Using the unnamed code at the HSE06 level, we computed the volume per atom, density and minimum direct gap of 15 crystals that contain selenium. The table collects these results. The mean atomic mass is included for comparison. It is taken from the formula and does not depend on the calculations.

| crystal | structure | mean atomic mass (u) | volume per atom (Å³) | density (g/cm³) | minimum direct gap (eV) |
|---|---|---|---|---|---|
| Bi2SeO6 | Ccce | 66 | 13.9 | 7.89 | 3.601 |
| ZnCu2SiSe2S2 | C2 | 55 | 19.8 | 4.64 | 2.048 |
| AlGaCu2Se2S2 | C2 | 56 | 20.4 | 4.54 | 2.182 |
| InAgSeS | R3m | 83 | 21.4 | 6.49 | 0.656 |
| Cd2SeO | P-4m2 | 80 | 21.4 | 6.19 | 0.865 |
| Zn2HgSe3 | I2_12_12_1 | 95 | 22.5 | 6.98 | 0.855 |
| ScZnCuSe3 | Cm | 68 | 24.2 | 4.69 | 2.255 |
| Zn3HgSe4 | Cm | 89 | 24.7 | 6.00 | 1.464 |
| Ga4GeSb2Se | I-42m | 84 | 26.5 | 5.28 | 0.633 |
| CdSn4Se5 | I4/m | 98 | 26.6 | 6.13 | 0.528 |
| SrAlGaSe4 | P4/nbm | 71 | 27.2 | 4.37 | 3.053 |
| InAgSe2 | I-42d | 95 | 28.3 | 5.59 | 0.960 |
| SnPb6Se7 | R-3m | 137 | 29.1 | 7.81 | 0.591 |
| Cd5Te2Se3 | R3m | 105 | 31.4 | 5.57 | 0.985 |
| Mg2Cd3Te3Se2 | Cm | 93 | 31.7 | 4.86 | 1.929 |

No crystal in the table exceeds Bi2SeO6 in minimum direct gap (3.601 eV), and none falls below CdSn4Se5 (0.528 eV). In most cases, the crystal with the higher mean atomic mass has the smaller minimum direct gap. A counterexample is found in Cd5Te2Se3 and Ga4GeSb2Se: 105 u against 84 u in mean atomic mass, so Cd5Te2Se3 has the higher mean atomic mass, but 0.985 eV against 0.633 eV in minimum direct gap, so its minimum direct gap is larger.